Table of electron affinity and minimum direct gap for films with (11-20) faces

Calculated here with PBEsol+D3 in SIESTA: electron affinity and minimum direct gap of 6 films with (11-20) faces, one row per crystal. Relaxation of the structures was done separately, with r2SCAN, ahead of these runs.

| crystal | crystal structure | film | electron affinity (eV) | minimum direct gap (eV) |
|---|---|---|---|---|
| GaInAs2(11-20) | R3m | 6.2 Å | 4.551 | 0.70 |
| In2AsP(11-20) | R3m | 10.6 Å | 4.037 | 0.94 |
| MgCdAsCl(11-20) | P3m1 | 4.4 Å | 3.974 | 1.57 |
| Zn3Hg2SeS4(11-20) | R3m | 4.0 Å | 3.575 | 2.32 |
| Mg2Cd3Te5(11-20) | R3m | 4.6 Å | 3.123 | 2.55 |
| KBrO3(11-20) | R3m | 11.8 Å | 2.412 | 4.01 |

Without a single exception, ranking by minimum direct gap gives the opposite order to ranking by electron affinity. Those that contain arsenic, 3 in number, average an electron affinity of 4.187 eV. For the other crystals the mean is 3.037 eV.